Below are 14 ruthenium vacancies. For each, defect formation energy and density of states near the Fermi level were calculated with PBEsol, using VASP.

| crystal | crystal structure | defect | defect formation energy (eV) | DOS within 0.4 eV of the Fermi level (states/eV per atom) |
|---|---|---|---|---|
| TiAlRu2 | P4/mmm | Ru vacancy, cell of 31 atoms | 2.37 | 0.629 |
| AlRu | P4/mmm | Ru vacancy, −2.4% biaxial strain in the (001) plane, cell of 31 atoms | 0.36 | 0.702 |
| Al3NiRu | I4mm | Ru vacancy, cell of 24 atoms | 2.10 | 0.364 |
| ScRu | R-3m | Ru vacancy, +2% biaxial strain in the (111) plane, cell of 31 atoms | 0.34 | 0.850 |
| Ru7Mo | Cmm2 | Ru vacancy (site 4 of 4), cell of 31 atoms | 3.50 | 0.943 |
| ThRu2 | I4_1/amd | Ru vacancy, +1% biaxial strain in the (001) plane, cell of 23 atoms | 1.28 | 1.117 |
| IrRu5 | R32 | Ru vacancy (next to 3 Ir and 9 Ru), cell of 23 atoms | 2.89 | 0.912 |
| RuB2 | Pmmn | Ru vacancy, cell of 23 atoms | 3.36 | 0.265 |
| ZrRuAs | P-62m | Ru vacancy, cell of 26 atoms | 1.05 | 0.524 |
| NiRuGe4 | R-3m | Ru vacancy, cell of 23 atoms | 0.92 | 0.475 |
| HfRu | Cmmm | Ru vacancy, −2% biaxial strain in the (110) plane, cell of 31 atoms | 2.37 | 0.305 |
| TaNbRu6 | P4/mmm | Ru vacancy (next to 4 Nb and 8 Ru), cell of 31 atoms | 2.57 | 1.077 |
| TaRu3 | Cu3Au type | Ru vacancy, cell of 31 atoms | 2.35 | 1.090 |
| RhRu | R-3m | Ru vacancy, cell of 31 atoms | 2.30 | 1.114 |

In this table, the density of states near the Fermi level does not follow the defect formation energy in any clear way.

We consider neutral defects only. The reference for exchanged atoms is the pure elements.